Table of density of states near the Fermi level and volume per atom: crystals of two elements

This table holds calculated density of states near the Fermi level and volume per atom for 11 crystals of two elements. The method was r2SCAN, and the program was the unnamed code.

| crystal | DOS within 0.2 eV of the Fermi level (states/eV per atom) | volume per atom (Å³) |
|---|---|---|
| AgPt3 (I4/mmm) | 1.2 | 15.6 |
| CoRu7 (P4/mmm) | 1.1 | 13.2 |
| Ag2Br3 (R-3c) | 1.1 | 26.4 |
| TaW (P2/m) | 0.7 | 16.8 |
| YPt2 (cubic Laves) | 0.5 | 18.6 |
| ThGe2 (Cmmm) | 0.3 | 23.5 |
| ThGe2 (Cmcm) | 0.3 | 23.6 |
| AlPt2 (P6_3/mmc) | 0.3 | 14.7 |
| HfS (NiAs type) | 0.3 | 17.0 |
| ZrSi (Cmcm) | 0.3 | 17.6 |
| AlP (NiAs type) | 0.1 | 16.0 |

Ag2Br3 has the largest volume per atom in the table, 26.4 Å³. The smallest belongs to CoRu7, with 13.2 Å³. The table shows no clear tendency connecting density of states near the Fermi level with volume per atom.